Computed volume per atom, density and minimum direct gap of selected crystals with the half-Heusler structure

For 12 crystals with the half-Heusler structure, the volume per atom, density and minimum direct gap were calculated with rSCAN using GPAW 26.7.0, and the results are collected in the table below. No calculation was needed for the mean atomic mass, which is obtained from the formula.

| crystal | volume per atom (Å³) | density (g/cm³) | minimum direct gap (eV) | mean atomic mass (u) |
|---|---|---|---|---|
| TiNiSi | 14.2 | 5.27 | 1.55 | 44.9 |
| TiNiGe | 14.7 | 6.73 | 1.63 | 59.7 |
| VFeBi | 17.1 | 10.24 | 1.21 | 105.3 |
| TiNiSn | 17.1 | 7.30 | 1.37 | 75.1 |
| LiZnAs | 17.2 | 4.74 | 1.19 | 49.1 |
| HfSeO | 17.3 | 8.76 | 1.36 | 91.2 |
| NbFeSb | 17.3 | 8.66 | 1.38 | 90.2 |
| HfRhP | 17.5 | 9.91 | 1.21 | 104.1 |
| TiPtGe | 17.5 | 9.98 | 1.95 | 105.2 |
| NbFeBi | 18.4 | 10.76 | 1.49 | 119.2 |
| TiPtSn | 19.7 | 10.15 | 1.63 | 120.6 |
| ScNiBi | 19.9 | 8.68 | 1.17 | 104.2 |

If the crystals are compared in pairs, the one with the higher mean atomic mass usually also has the larger volume per atom. VFeBi and HfSeO go against this tendency. The mean atomic mass is higher for VFeBi (105.3 u) than for HfSeO (91.2 u), whereas the volume per atom of VFeBi, 17.1 Å³, is smaller than that of HfSeO, 17.3 Å³. Of the crystals in the table, ScNiBi has the largest volume per atom (19.9 Å³) and TiNiSi the smallest volume per atom (14.2 Å³). The volume per atom increases steadily along the series TiNiSi 14.2 Å³, TiNiGe 14.7 Å³, TiNiSn 17.1 Å³, in which a single element is replaced by the next one down its group.